### Computed density and mean nearest-neighbour distance of crystals of space group I4/mcm

Below you will find density and mean nearest-neighbour distance of 8 crystals of space group I4/mcm. The numbers come from rMS-RPBEl calculations run in VASP. The mean atomic mass in the table is not a calculated result. It follows directly from the formula.

```
crystal	density (g/cm³)	mean nearest-neighbour distance (Å)	mean atomic mass (u)
CuAg2	9.8	2.57	93
CoMo2	10.1	2.48	84
V2Co	7.1	2.41	54
Al2Cu	4.4	2.53	39
Hf2Co	13.1	2.67	139
In2Cu	8.3	2.77	98
SnPbO3	9.0	2.19	75
Ta2Co	15.3	2.55	140
```

Sorting by mean nearest-neighbour distance mostly sorts by mean atomic mass as well: crystals with a larger mean nearest-neighbour distance generally show a higher mean atomic mass. Al2Cu and SnPbO3 are a case where it does not hold. Al2Cu has 2.53 Å for mean nearest-neighbour distance and SnPbO3 has 2.19 Å, yet the mean atomic mass of Al2Cu is lower, at 39 u against 75 u. The largest mean nearest-neighbour distance in the table belongs to In2Cu, at 2.77 Å, and the smallest to SnPbO3, at 2.19 Å.